With revPBE in ABINIT, the band gaps were calculated for 8 crystals that contain nitrogen. The results are listed in the table. For the structures, an earlier relaxation with PBE was used. The column of mean atomic mass comes from the formula, not from the calculations.

```
crystal       structure  band gap (eV)  mean atomic mass (u)
Mg4SiGe2SnN8         P1            2.5                  31.3
InN            wurtzite            0.0                  64.4
AlN           NiAs type            4.8                  20.5
Nb2SiN3           P-3m1            0.0                  42.7
Sc3AlN4              Pm            1.1                  27.2
TaW4CN4           P-6m2            0.0                  98.4
Ta3Mo3N4           P4mm            0.0                  88.7
AlN            wurtzite            4.1                  20.5
```

In most cases, a larger band gap goes with a lower mean atomic mass. Exceptions may occur. Against this tendency, the mean atomic mass of Mg4SiGe2SnN8 (31.3 u) is higher than that of Sc3AlN4 (27.2 u), although Mg4SiGe2SnN8 has a larger band gap (2.5 eV against 1.1 eV). Of these crystals, 3 contain aluminium. Their mean band gap is 3.3 eV. For the others, it is 0.5 eV. Band gaps calculated with revPBE are usually smaller than measured ones.